Surface energy and mean nearest-neighbour distance for a set of films with (10-10) faces

Listed below are the surface energy and mean nearest-neighbour distance of 9 films with (10-10) faces, as calculated in UPET with PET-OMat-S.

```
crystal,crystal structure,film,surface energy (J/m²),mean nearest-neighbour distance (Å)
LuF3(10-10),P-3m1,10.1 Å,0.388,2.189
YMg2(10-10),P6_3/mmc,5.2 Å,0.826,3.080
ZnCo(10-10),P6/mmm,7.1 Å,1.264,2.439
PdPtSi(10-10),P-62m,16.8 Å,1.502,2.434
FePd(10-10),NiAs type,9.2 Å,1.533,2.589
Ni(10-10),hcp,12.7 Å,2.059,2.442
Fe2Co3Ge(10-10),P-3m1,3.4 Å,2.130,2.339
RuRe(10-10),R-3m,6.3 Å,2.902,2.608
Ta2NbC3(10-10),P-3m1,10.9 Å,3.037,2.125
```

Among these crystals, the surface energy is highest for Ta2NbC3(10-10) (3.037 J/m²) and lowest for LuF3(10-10) (0.388 J/m²). No clear connection between the surface energy and the mean nearest-neighbour distance can be discerned in these data.